Listed: 10 sheets that contain selenium, with their electron affinity and band gap from optB88-vdW calculations in VASP 6.6.1. Structural relaxation was done separately, with PBE+D3(BJ).

```
crystal	form	electron affinity (eV)	band gap (eV)
PtSe2	2 layers	4.876	0.19
Sb2Se3	2 layers	5.128	0.29
ZrHf2Se6	4 layers	5.396	0.30
Bi2Se3	3 layers	5.350	0.39
SnSeS	5 layers	5.601	0.70
InSe	3 layers	4.977	0.73
MoSeS	2 layers	3.960	0.89
WMoTe2Se2	single layer	3.831	1.30
WMoSe4	single layer	3.937	1.52
WSe2	single layer	3.715	1.63
```

The largest band gap belongs to WSe2, at 1.63 eV. The smallest belongs to PtSe2, at 0.19 eV. Crystals with a larger band gap mostly have a smaller electron affinity. SnSeS and PtSe2 go against this. SnSeS has the larger band gap (0.70 eV against 0.19 eV), yet its electron affinity is larger: 5.601 eV against 4.876 eV. Mean band gap: 1.48 eV for the 3 crystals that contain tungsten, 0.50 eV for the rest.